Calculated ionisation energy, electron affinity and band gap of films that contain tin

Each row gives one of 15 films that contain tin. The columns hold the ionisation energy, electron affinity and band gap, as calculated with PBE+D3(BJ) in VASP 6.6.1. Structures were relaxed beforehand with PBE.

```
crystal             crystal structure                              film  ionisation energy (eV)  electron affinity (eV)  band gap (eV)
Ca2Zn3SnSb4(10-11)                  –           14 Å, Sn at the surface                   3.674                   3.319          0.355
CdSnTe3(11-20)                    R3m                             8.7 Å                   4.789                   4.026          0.763
SnGeSiC(11-20)                   P3m1                             7.5 Å                   4.541                   4.383          0.158
Ge5Sn5H4(110)                       –  11 Å, H-capped, H at the surface                   4.471                   4.142          0.329
Si5SnC6(10-10)                   P31m                            14.3 Å                   5.855                   4.116          1.739
Si2Ge2SnC(010)                     Cm                             7.4 Å                   4.578                   4.277          0.301
SnSeS(110)                       Imma                            10.8 Å                   5.835                   5.281          0.554
SiSn(100)                        Pmma                   6.3 Å, H-capped                   4.706                   3.388          1.318
SnO2(100)                      rutile                             7.2 Å                   7.981                   6.410          1.571
SnSiO4(100)                   P-42_1m                             9.1 Å                   7.361                   5.539          1.822
Si2GeSn3(010)                    Imm2                   8.6 Å, H-capped                   4.248                   4.067          0.181
Sn3PbO8(010)                     Cmmm                             6.9 Å                   7.605                   7.040          0.565
GeSnO4(100)                   P-42_1m                             7.0 Å                   8.012                   6.323          1.689
Ge2SnPb(11-20)                   P3m1                             4.5 Å                   4.588                   4.214          0.375
ZnSnO3(100)                      C2/m                            19.0 Å                   6.067                   5.532          0.535
```

A larger band gap usually goes with a higher ionisation energy here. This is a tendency, not a strict rule. SiSn(100) has a larger band gap than ZnSnO3(100), at 1.318 eV against 0.535 eV. Yet its ionisation energy is lower, at 4.706 eV against 6.067 eV. GeSnO4(100) has the highest ionisation energy in the table, at 8.012 eV. Ca2Zn3SnSb4(10-11) has the lowest, at 3.674 eV. The 5 crystals that contain oxygen have a mean ionisation energy of 7.405 eV. The others have a mean of 4.729 eV. A similar band gap does not mean a similar ionisation energy. SnSeS(110) has 0.554 eV and 5.835 eV, while Sn3PbO8(010) has 0.565 eV and 7.605 eV.